The table lists the calculated Fermi velocity and density of 7 crystals that contain tantalum. All values were obtained with RPBE in GPAW 26.7.0.

```
crystal	structure	mean Fermi velocity (×10⁵ m/s)	density (g/cm³)
TaGe	zinc blende	3.71	8.2
TaAl3	I4/mmm	3.42	6.7
TaRu	CsCl type	3.28	14.4
TaC	rock salt	9.37	14.1
TaNbC2	P4/mmm	8.38	10.9
TaC	zinc blende	6.83	11.2
TaGe	P6_3/mmc	3.84	9.3
```

Within this table, knowing the Fermi velocity of a crystal does not indicate its density. The density is highest for TaRu, at 14.4 g/cm³, and lowest for TaAl3, at 6.7 g/cm³. Splitting the table gives 3 crystals that contain carbon, with a mean density of 12.1 g/cm³. The other crystals average 9.7 g/cm³.